For 12 crystals of space group R-3m that contain oxygen, VASP 6.6.1 calculations at the LDA level give the elastic constant C44 and minimum optical phonon frequency shown below.

```
crystal    C44 (GPa)  min. optical phonon at Γ (cm⁻¹)
SrMgO2         79.98                              163
AlGaAu2O4      33.02                               58
CuScO2         18.14                              135
RbKSn2O3       17.41                              -95
NaInO2         49.61                              157
AlCuO2         40.53                              156
NaCoO2         87.98                              211
NaRhO2         64.54                              187
SrCdO2         48.76                              106
AlAuO2         35.91                              123
LaCuO2          9.84                              116
SrCaO2         80.15                              146
```

Minimum optical phonon frequency ranges from -95 cm⁻¹ for RbKSn2O3 to 211 cm⁻¹ for NaCoO2. As elastic constant C44 rises, minimum optical phonon frequency mostly rises too. Compare SrCdO2 with CuScO2. With 48.76 GPa, SrCdO2 has the higher elastic constant C44 (against 18.14 GPa), yet its minimum optical phonon frequency of 106 cm⁻¹ is lower than the 135 cm⁻¹ of CuScO2. A further exception is AlGaAu2O4 against LaCuO2: its elastic constant C44 is higher (33.02 GPa against 9.84 GPa), but its minimum optical phonon frequency is lower (58 cm⁻¹ against 116 cm⁻¹). Negative frequencies in the table denote imaginary modes, so the structure is not stable in this form.